We calculate the volume per atom and density of 9 crystals of space group Fmmm with LDA in VASP and collect the values in the table below. The mean atomic mass does not come from the calculations. It follows from the formula.

```
crystal  volume per atom (Å³)  mean atomic mass (u)  density (g/cm³)
Hg                       23.6                200.59            14.14
I                        35.1                126.90             6.00
Sn                       25.5                118.71             7.73
Nb2Ru                    15.8                 95.63            10.04
Li5Pb3                   20.4                 82.04             6.67
HBr                      20.4                 40.46             3.30
Si                       14.8                 28.09             3.16
B                         6.5                 10.81             2.76
H                        15.7                  1.01             0.11
```

The table shows a tendency for the volume per atom to increase with the mean atomic mass. Nb2Ru breaks the pattern relative to HBr. Its mean atomic mass is higher (95.63 u against 40.46 u), and still its volume per atom is smaller (15.8 Å³ against 20.4 Å³). I has the largest volume per atom in the table, 35.1 Å³, and B the smallest, 6.5 Å³. With LDA, volumes usually turn out slightly smaller than measured, so the densities come out slightly high.